This table covers 10 crystals of three elements. Their effective electron mass, effective hole mass, formation energy and minimum direct gap were obtained from calculations with r2SCAN in VASP.

| crystal | structure | electron mass (mₑ) | hole mass (mₑ) | formation energy (eV/atom) | minimum direct gap (eV) |
|---|---|---|---|---|---|
| MgAl2O4 | spinel | 0.392 | 2.67 | -3.320 | 6.2 |
| Zn3TeSe2 | P6_3mc | 0.126 | 0.29 | -0.721 | 1.1 |
| Sc4InN5 | C2/m | 0.416 | 0.54 | -1.742 | 1.7 |
| HfGeTe4 | Cmc2_1 | 0.361 | 0.38 | -0.534 | 0.7 |
| Ge2Bi2O7 | Fd-3m | 0.552 | 2.69 | -1.580 | 3.5 |
| InBN2 | P3m1 | 0.197 | 0.42 | 0.035 | 1.2 |
| GaIn3N4 | Pm | 0.048 | 0.14 | -0.226 | 0.4 |
| In4As3P | I-42m | 0.022 | 0.06 | -0.386 | 0.3 |
| ScB3N4 | P-43m | 0.487 | 1.61 | -0.761 | 4.0 |
| NaAgS | I4/mmm | 0.467 | 1.10 | -0.719 | 2.9 |

- MgAl2O4 shows the largest minimum direct gap in the table (6.2 eV), while In4As3P shows the smallest minimum direct gap (0.3 eV).
- In most pairs of crystals, the one whose effective hole mass is larger also has the larger minimum direct gap.
- Take HfGeTe4 and Zn3TeSe2. The effective hole mass of HfGeTe4 is larger, 0.38 mₑ against 0.29 mₑ, but its minimum direct gap, 0.7 eV, is smaller than that of Zn3TeSe2, 1.1 eV.
- The effective hole mass hardly distinguishes MgAl2O4 from Ge2Bi2O7, at 2.67 mₑ and 2.69 mₑ, whereas the minimum direct gap differs clearly: 6.2 eV against 3.5 eV.
- Averaged over the 4 crystals that contain indium, the minimum direct gap is 0.9 eV, compared with 3.1 eV for the remaining entries.